Listed are 6 films with (11-20) faces that contain arsenic with their band gap, ionisation energy and electron affinity, as calculated with LDA in CP2K. Structural relaxation preceded these calculations and was done with r2SCAN.

```
crystal,crystal structure,film,band gap (eV),ionisation energy (eV),electron affinity (eV)
Al3Ga2As5(11-20),R3m,6.0 Å,0.349,5.317,5.0
GaInAsN(11-20),R3m,5.4 Å,0.177,4.857,4.7
AlGaAsP(11-20),P3m1,5.9 Å,1.001,5.612,4.6
Ga5Sb2As2P(11-20),R3m,8.2 Å,0.859,4.947,4.1
Ga4CdAs4S(11-20),R3m,8.0 Å,1.259,5.236,4.0
AlGa2As3(11-20),P3m1,4.0 Å,1.700,5.443,3.7
```

Where the electron affinity is larger, the band gap is mostly smaller. An exception: the electron affinity of Al3Ga2As5(11-20) is larger than that of GaInAsN(11-20) (5.0 eV against 4.7 eV), whereas its band gap is larger (0.349 eV against 0.177 eV). The largest electron affinity is found for Al3Ga2As5(11-20) and the smallest electron affinity for AlGa2As3(11-20), at 5.0 eV and 3.7 eV.